## Calculated effective hole mass and minimum direct gap of single layers

The table lists the effective hole mass and minimum direct gap of 8 single layers, as calculated with r2SCAN in GPAW. All calculations use crystal structures that had previously been relaxed with rev-vdW-DF2.

\begin{tabular}{lrr}
\hline
crystal & hole mass (mₑ) & minimum direct gap (eV) \\
\hline
LiSbO2 & 0.726 & 3.31 \\
W2TeSe3 & 0.462 & 1.58 \\
ScGe2SbS5 & 0.437 & 0.97 \\
WS2 & 0.411 & 2.02 \\
ScGe2SbSe5 & 0.374 & 0.89 \\
Sn4SeS3 & 0.230 & 1.35 \\
Pb2TeSe & 0.141 & 1.18 \\
Ge2TeSe & 0.105 & 0.79 \\
\hline
\end{tabular}

On the whole, a larger effective hole mass goes together with a larger minimum direct gap in this table. An exception is found in ScGe2SbS5 and Sn4SeS3: although the effective hole mass of ScGe2SbS5 is larger (0.437 mₑ against 0.230 mₑ), its minimum direct gap is smaller than that of Sn4SeS3 (0.97 eV against 1.35 eV).

The 3 crystals that contain germanium have a mean minimum direct gap of 0.88 eV, while the others have a mean of 1.89 eV. The minimum direct gap ranges from 0.79 eV for Ge2TeSe to 3.31 eV for LiSbO2.